The table below lists the effective electron mass, minimum direct gap and density of 11 crystals that contain aluminium. I calculated all values with PBEsol in VASP 6.6.1.

```json
[
  {"crystal": "Zn3Al2S6", "structure": "R3", "electron mass (mₑ)": 0.220, "minimum direct gap (eV)": 2.600, "density (g/cm³)": 3.3},
  {"crystal": "ScAl2N3", "structure": "I-4m2", "electron mass (mₑ)": 0.458, "minimum direct gap (eV)": 2.363, "density (g/cm³)": 3.3},
  {"crystal": "BaTiAl2O6", "structure": "P2_1/m", "electron mass (mₑ)": 0.992, "minimum direct gap (eV)": 2.013, "density (g/cm³)": 4.1},
  {"crystal": "ScAl2InSb4", "structure": "Pmm2", "electron mass (mₑ)": 0.583, "minimum direct gap (eV)": 0.825, "density (g/cm³)": 4.5},
  {"crystal": "Al3In3As5P", "structure": "Cm", "electron mass (mₑ)": 0.061, "minimum direct gap (eV)": 0.716, "density (g/cm³)": 4.6},
  {"crystal": "GaAlN2", "structure": "I-42d", "electron mass (mₑ)": 0.242, "minimum direct gap (eV)": 2.854, "density (g/cm³)": 4.7},
  {"crystal": "Al2Ga3N5", "structure": "Imm2", "electron mass (mₑ)": 0.225, "minimum direct gap (eV)": 2.553, "density (g/cm³)": 5.0},
  {"crystal": "Zr2AlAgO6", "structure": "Pmm2", "electron mass (mₑ)": 0.489, "minimum direct gap (eV)": 1.611, "density (g/cm³)": 5.2},
  {"crystal": "YSc3Al3In2N9", "structure": "P31m", "electron mass (mₑ)": 0.496, "minimum direct gap (eV)": 1.918, "density (g/cm³)": 5.6},
  {"crystal": "Y3AlInN5", "structure": "Cm", "electron mass (mₑ)": 0.403, "minimum direct gap (eV)": 1.574, "density (g/cm³)": 6.1},
  {"crystal": "HfZnAl2N4", "structure": "Pm", "electron mass (mₑ)": 0.320, "minimum direct gap (eV)": 2.443, "density (g/cm³)": 6.2}
]
```

With a minimum direct gap of 2.600 eV for Zn3Al2S6 and 2.553 eV for Al2Ga3N5, the two are nearly alike in that respect. Their densities, 3.3 g/cm³ and 5.0 g/cm³, are not. There is no obvious pattern connecting the minimum direct gap with the density in this set.